Listed below are the minimum direct gap, electron affinity and ionisation energy of 12 films that contain sulfur. All values were calculated at the LDA level, with GPAW used throughout. The geometries used were obtained from a preceding relaxation with PBE.

```
crystal,crystal structure,film,minimum direct gap (eV),electron affinity (eV),ionisation energy (eV)
MgZnSeS(11-20),P3m1,4.0 Å,3.0,3.643,6.59
ZnS(10-10),wurtzite,6.7 Å,2.2,4.108,6.33
Cd2TeS(11-20),–,"8 Å, Te at the surface",1.7,4.163,5.85
Si5Te2S8(110),–,"10 Å, Te at the surface",1.6,4.064,5.62
CdHg2S3(11-20),P3m1,4.2 Å,1.5,4.444,5.95
SnPb2SeS2(11-20),P3m1,4.3 Å,1.5,3.577,4.91
Ge3TeSeS(010),Cm,8.0 Å,1.1,4.135,5.08
Cd3Te2S(100),I-4m2,9.1 Å,1.1,4.522,5.58
CdHgSeS(11-20),–,"8 Å, Se at the surface",0.9,4.805,5.74
Al2CS(11-20),R3m,13.8 Å,0.8,4.170,4.98
Sr3Cd3Ge3Te8S4(100),–,"13 Å, S at the surface",0.7,4.850,5.57
Pb5Se3S2(110),C2/m,4.1 Å,0.6,4.005,4.63
```

Where the minimum direct gap is larger, the ionisation energy is mostly higher too. SnPb2SeS2(11-20) goes against this: its minimum direct gap is larger than that of CdHgSeS(11-20) (1.5 eV against 0.9 eV), yet its ionisation energy is lower (4.91 eV against 5.74 eV). Of all entries, MgZnSeS(11-20) has the largest minimum direct gap and Pb5Se3S2(110) the smallest, with 3.0 eV and 0.6 eV respectively.